**A table of lattice parameter b, Young's modulus and bulk modulus for crystals of space group Pm that contain sulfur**

We calculated the lattice parameter b, Young's modulus and bulk modulus of 7 crystals of space group Pm that contain sulfur with LDA, using CP2K 2026.2, and collected the results in the table. Whether all of these crystals can be made is beyond what such calculations show, and some are only known on paper.

| crystal | b (Å) | Young's modulus (GPa) | bulk modulus (GPa) |
|---|---|---|---|
| Ga4TeSeS2 | 3.79 | 28.0 | 27.39 |
| Al4TeSeS2 | 3.77 | 35.3 | 34.47 |
| InBi2SbTe4S2 | 4.15 | 48.4 | 37.15 |
| GeSnS2 | 3.78 | 70.0 | 47.04 |
| Cd4Te2SeS | 4.37 | 40.7 | 50.66 |
| Cd4TeSeS2 | 4.26 | 46.4 | 56.53 |
| CdCoSb2S2 | 3.73 | 94.5 | 90.47 |

The Young's modulus ranges from 28.0 GPa for Ga4TeSeS2 up to 94.5 GPa for CdCoSb2S2. Compare the bulk modulus and Young's modulus columns: a higher bulk modulus tends to go with a higher Young's modulus. Not every pair follows this. For Cd4Te2SeS and InBi2SbTe4S2 the bulk modulus is 50.66 GPa and 37.15 GPa, and the Young's modulus is 40.7 GPa and 48.4 GPa, so Cd4Te2SeS has the higher bulk modulus but the lower Young's modulus.